The table below lists the density, band gap and lattice parameter a of 7 crystals of space group I-42d that contain sulfur. All values were calculated with mBEEF in VASP 6.6.1.

```
crystal  density (g/cm³)  band gap (eV)   a (Å)
ZnBeS2             3.389           3.95  5.1784
LiGaS2             2.955           3.87  5.5484
MgZnS2             2.986           3.69  5.5735
AlCuS2             3.473           2.53  5.3274
CdZnS2             4.443           2.28  5.6708
AgGaS2             4.596           1.65  5.7440
Ga2GeS             4.556           1.07  5.5916
```

There is a general tendency for a larger lattice parameter a to go with a smaller band gap. Do not expect it to hold for every pair. A case that breaks the pattern is LiGaS2. Its lattice parameter a of 5.5484 Å is larger than the 5.3274 Å of AlCuS2, and yet its band gap, at 3.87 eV, is larger than the 2.53 eV of AlCuS2. Averaged over the 3 crystals that contain gallium, the lattice parameter a is 5.6280 Å, compared with 5.4375 Å for the rest. The lattice parameter a spans a range from 5.1784 Å for ZnBeS2 up to 5.7440 Å for AgGaS2, which mark the smallest and largest values in the set. Although the lattice parameter a of MgZnS2 (5.5735 Å) nearly matches that of Ga2GeS (5.5916 Å), the band gap of MgZnS2 is 3.69 eV, well away from the 1.07 eV of Ga2GeS.